**Calculated maximum atomic spin moment and maximum gap near the Fermi level across oxygen-doped crystals that contain fluorine**

We computed maximum atomic spin moment and maximum gap near the Fermi level with PBEsol in VASP 6.6.1 for 11 oxygen-doped crystals that contain fluorine, and the table gives the results.

| crystal | crystal structure | defect | max. spin moment of an atom (μB) | max. gap near the Fermi level (eV) |
|---|---|---|---|---|
| AlF3 | R-3c | O-doped, cell of 32 atoms | 0.709 | 5.663 |
| LiF | wurtzite | O-doped, cell of 36 atoms | 0.699 | 5.247 |
| SrF2 | Pnma | O-doped, cell of 24 atoms | 0.709 | 5.039 |
| SrHF | I-4m2 | O-doped, +0.75% biaxial strain in the (001) plane, cell of 24 atoms | 0.351 | 4.077 |
| PbF2 | fluorite | O-doped, cell of 24 atoms | 0.405 | 3.607 |
| CsAs4F13 | I-4 | O-doped, cell of 36 atoms | 0.254 | 3.466 |
| PbClF | Pmmn | O-doped, −2% biaxial strain in the (100) plane, cell of 24 atoms | 0.298 | 3.016 |
| SrSnF4 | R-3m | O-doped, cell of 24 atoms | 0.197 | 2.916 |
| MnF2 | P4_2/mnm | O-doped, cell of 24 atoms | 4.512 | 1.380 |
| VF2 | P4_2/mnm | O-doped, +0.5% biaxial strain in the (001) plane, cell of 24 atoms | 2.681 | 0.418 |
| NiF2 | rutile | O-doped, −0.8% biaxial strain in the (001) plane, cell of 24 atoms | 1.661 | 0.387 |

In this table, the maximum gap near the Fermi level and the maximum atomic spin moment show no clear relation to each other. Looking at the maximum gap near the Fermi level, O-doped AlF3 sits at the top with 5.663 eV, while O-doped NiF2 is at the bottom with 0.387 eV.